Here are the minimum direct gaps of 6 crystals that contain boron, as obtained from AM05 calculations with Quantum ESPRESSO 7.5. All geometries come from an earlier relaxation with PBEsol. The mean atomic mass is given by the composition, so it does not come out of the calculations.

| crystal | mean atomic mass (u) | minimum direct gap (eV) |
|---|---|---|
| GaInB2N4 (P2/m) | 32.77 | 2.27 |
| RbBe2BO3F2 (R32) | 22.26 | 6.28 |
| Ga3BP4 (R3m) | 42.98 | 0.73 |
| GaBSO2 (Ima2) | 28.92 | 2.20 |
| GaIn2B3N6 (Cm) | 34.65 | 1.42 |
| NaBH4 (Cmcm) | 6.31 | 6.48 |

There is a tendency for the mean atomic mass to be lower where the minimum direct gap is larger. An exception to this is GaInB2N4 compared with GaBSO2. Its minimum direct gap is larger (2.27 eV against 2.20 eV), and still its mean atomic mass (32.77 u) is higher than that of GaBSO2 (28.92 u). Ga3BP4 sits at the low end with a minimum direct gap of 0.73 eV, and NaBH4 at the high end with 6.48 eV.